Films that contain copper: mean nearest-neighbour distance and surface energy

In this section we turn to 8 films that contain copper, whose mean nearest-neighbour distance and surface energy were calculated with PET-OMat-S+D3(BJ) using UPET and are set out in the table below.

<table>
<tr><th>crystal</th><th>crystal structure</th><th>film</th><th>mean nearest-neighbour distance (Å)</th><th>surface energy (J/m²)</th></tr>
<tr><td>Cu2O(111)</td><td>Pn-3m</td><td>7.5 Å</td><td>1.84</td><td>1.21</td></tr>
<tr><td>AlGaCu2O4(11-20)</td><td>P-3m1</td><td>7.4 Å</td><td>1.85</td><td>1.49</td></tr>
<tr><td>InCuO2(10-10)</td><td>R-3m</td><td>5.7 Å</td><td>1.87</td><td>1.46</td></tr>
<tr><td>In2CuAuO4(010)</td><td>C2/m</td><td>6.6 Å</td><td>1.99</td><td>1.09</td></tr>
<tr><td>CuInS2(110)</td><td>I-42d</td><td>7.8 Å</td><td>2.30</td><td>0.67</td></tr>
<tr><td>InCuSe2(110)</td><td>I-42d</td><td>8.3 Å</td><td>2.42</td><td>0.56</td></tr>
<tr><td>CuAuI2(11-20)</td><td>P3m1</td><td>4.4 Å</td><td>2.55</td><td>0.22</td></tr>
<tr><td>AlCuTe2(110)</td><td>I-42d</td><td>6.4 Å</td><td>2.56</td><td>0.51</td></tr>
</table>

The mean nearest-neighbour distance broadly moves against the surface energy, so that crystals whose surface energy is higher tend to have a mean nearest-neighbour distance that is smaller. A departure from this tendency is seen for AlGaCu2O4(11-20) and Cu2O(111). Of the two, AlGaCu2O4(11-20) has the higher surface energy, 1.49 J/m² compared with 1.21 J/m², whereas its mean nearest-neighbour distance, 1.85 Å, is larger than the 1.84 Å of Cu2O(111). The largest mean nearest-neighbour distance in the table belongs to AlCuTe2(110) and the smallest to Cu2O(111), the two values being 2.56 Å and 1.84 Å.